In what follows, 8 crystals that contain germanium are compared by their minimum optical phonon frequency, mean nearest-neighbour distance, Poisson's ratio and longitudinal speed of sound, all calculated with SevenNet-l3i5 in SevenNet 0.13.0.

```
crystal            min. optical phonon at Γ (cm⁻¹)  mean nearest-neighbour distance (Å)  Poisson's ratio  longitudinal speed of sound (km/s)
SiGeO4 (Cmmm)                                  190                                 1.82           0.2361                                 9.3
MgGeN2 (P3m1)                                  151                                 1.89           0.2956                                 7.3
Si4Ge3SnC2 (Cm)                                 70                                 2.07           0.3489                                 5.6
Ni6Ir2Si3Ge (Pm)                                69                                 2.32           0.3933                                 4.8
Si3Ge3Sn2 (P3m1)                                41                                 2.49           0.3113                                 4.5
HgGeH6 (Fm-3m)                                 -88                                 1.69           0.3318                                 3.9
GePb5Se2S4 (C2/m)                              -95                                 2.93           0.2916                                 3.4
CsRbGeF6 (P3m1)                                 55                                 2.12           0.2582                                 2.4
```

With 190 cm⁻¹, SiGeO4 has the highest minimum optical phonon frequency in the table, and GePb5Se2S4 has the lowest, at -95 cm⁻¹. A higher longitudinal speed of sound is, for the most part, accompanied by a higher minimum optical phonon frequency.

Against this tendency, HgGeH6 has a higher longitudinal speed of sound than CsRbGeF6 (3.9 km/s against 2.4 km/s) but a lower minimum optical phonon frequency (-88 cm⁻¹ against 55 cm⁻¹). Among the 4 crystals that contain silicon, the mean minimum optical phonon frequency is 92 cm⁻¹, compared with 6 cm⁻¹ for the remaining ones.

Negative values in the phonon table are the conventional way of listing imaginary frequencies. Where they occur, the structure is not stable in the form given.